**Table of defect formation energy, density of states near the Fermi level and maximum shift of a host atom: point defects in crystals that contain cobalt**

The defect formation energy, density of states near the Fermi level and maximum shift of a host atom of 11 point defects in crystals that contain cobalt were computed with VASP, using PBEsol, and are shown in the following table.

| crystal | crystal structure | defect | defect formation energy (eV) | DOS within 0.4 eV of the Fermi level (states/eV per atom) | max. shift of a host atom (Å) |
|---|---|---|---|---|---|
| CoPtSi4 | R-3m | Co-on-Pt antisite, cell of 24 atoms | 0.10 | 0.3 | 0.1 |
| Co4SiGe | Pmc2_1 | Co-on-Si antisite, cell of 24 atoms | 2.18 | 1.0 | 0.1 |
| Co3NiSi8 | Cmmm | Co interstitial, cell of 25 atoms | -0.17 | 0.3 | 0.1 |
| Al5Co | P2/m | Al vacancy (next to 10 Al and 2 Co), cell of 35 atoms | 0.73 | 0.4 | 2.0 |
| CoNiGe4 | R-3m | Co vacancy, cell of 23 atoms | 1.52 | 0.4 | 0.1 |
| Co2NiSi6 | P-3m1 | Ni-on-Si antisite (next to 1 Co and 3 Ni), cell of 36 atoms | 1.07 | 0.4 | 0.1 |
| TiTaAl3Co3 | P-4m2 | Al-on-Ti antisite, cell of 32 atoms | 0.03 | 1.0 | 0.1 |
| CaAl9CoAu | P-6m2 | Co interstitial, cell of 25 atoms | -0.19 | 0.3 | 0.7 |
| ZrCo2 | cubic Laves | Co vacancy, cell of 23 atoms | 1.99 | 1.3 | 0.0 |
| CoNiSi4 | Pmmn | Co interstitial, cell of 25 atoms | 0.00 | 0.2 | 0.1 |
| ZrCo2Si2 | I4/mmm | Si vacancy, cell of 24 atoms | 3.85 | 0.7 | 0.2 |

No crystal in the table exceeds the defect formation energy of the Si vacancy in ZrCo2Si2, which is 3.85 eV, and none falls below that of the Co interstitial in CaAl9CoAu, which is -0.19 eV. In most cases, the crystals with a higher density of states near the Fermi level are also those with a higher defect formation energy.

The tendency does not hold for the Al-on-Ti antisite in TiTaAl3Co3 and the Co vacancy in CoNiGe4. With 1.0 states/eV per atom against 0.4 states/eV per atom, the Al-on-Ti antisite in TiTaAl3Co3 has the higher density of states near the Fermi level, but with 0.03 eV against 1.52 eV, its defect formation energy is lower. The 3 crystals that contain aluminium have a mean defect formation energy of 0.19 eV. For the others, the mean is 1.32 eV.

We treat the defects as neutral, and the energies given are for exchange of atoms with the pure elements.